The table below lists the net spin moments per atom of 8 crystals of space group P4/mmm, as calculated with PBE in VASP. The calculations use structures that had previously been relaxed with PBEsol. The mean atomic mass follows from the formula and is therefore not a calculated result.

```
crystal    mean atomic mass (u)  net moment per atom (μB)
CrHgPb2S4                    99                      0.00
VPb2BiO6                     77                      0.10
VPb2SbO6                     68                      0.16
VPb2AsO6                     64                      0.11
Fe2Mo2N                      64                      0.22
Mn3Zn4Cr                     60                      1.43
MnFe3                        56                      1.84
La2ScFeO6                    47                      0.24
```

In general, a larger net spin moment per atom goes together with a lower mean atomic mass. VPb2SbO6 and VPb2AsO6 form an exception: with net spin moment per atom values of 0.16 μB and 0.11 μB, the mean atomic mass of VPb2SbO6 (68 u) is higher than that of VPb2AsO6 (64 u). For the 4 crystals that contain lead, the net spin moment per atom averages 0.09 μB, against 0.93 μB for the other crystals. These calculations do not determine whether every crystal listed can be made. Several exist only on paper.